Calculations with r2SCAN, run in the unnamed code, supplied the maximum gap near the Fermi level and change in volume per atom of the 18 point defects in crystals that contain aluminium collected in the table below.

\begin{tabular}{lrrrr}
\hline
crystal & crystal structure & defect & max. gap near the Fermi level (eV) & change in volume (\%) \\
\hline
ScAl2GaN4 & Pm & Mg-doped, +3\% biaxial strain in the (010) plane, cell of 32 atoms & 2.9 & -1.064 \\
Al2AsP & P3m1 & Se-doped, cell of 48 atoms & 1.3 & 0.228 \\
Al2SiGeO7 & Cm & 14.3\% F & 3.1 & 29.080 \\
Al3Ga4Sb7 & Cm & Te-doped, cell of 42 atoms & 0.9 & 1.138 \\
AlN & wurtzite & 2.78\% O & 4.6 & 0.596 \\
Mg2Al3GaO8 & R-3m & Ge-doped, cell of 28 atoms & 3.5 & 2.930 \\
Al2O3 & R-3c & Cr-doped, cell of 40 atoms & 3.9 & 0.946 \\
AlAgO2 & R-3m & S-doped, cell of 52 atoms & 1.8 & 2.552 \\
Al3CuP2Se2 & P-4m2 & Sn-doped, cell of 32 atoms & 0.9 & 2.457 \\
AlCuSe2 & I-42d & Br-doped, cell of 32 atoms & 0.9 & 1.836 \\
TaAlO4 & Pbcn & W-doped, cell of 48 atoms & 2.7 & -0.160 \\
YSc3Al2N6 & C2 & Mg-doped, cell of 36 atoms & 1.2 & 0.223 \\
Y2ScAlN4 & R3m & 8.33\% Ti & 0.2 & -2.024 \\
LaAlO3 & R-3c & 7.14\% P & 4.2 & -0.495 \\
MgAl2O4 & Cmcm & 2.5\% S & 5.5 & 2.775 \\
Al4GaP5 & Imm2 & Ge-doped, cell of 30 atoms & 1.8 & 0.091 \\
YAlO3 & Pnma & 4.17\% P & 3.3 & 4.458 \\
AlBiO3 & R3c & 25\% Sb & 3.2 & 1.105 \\
\hline
\end{tabular}

Comparing the change in volume per atom with the maximum gap near the Fermi level reveals no obvious pattern among these crystals. Y2ScAlN4 with 8.33% Ti has the smallest change in volume per atom in the table (-2.024 %), and Al2SiGeO7 with 14.3% F the largest (29.080 %).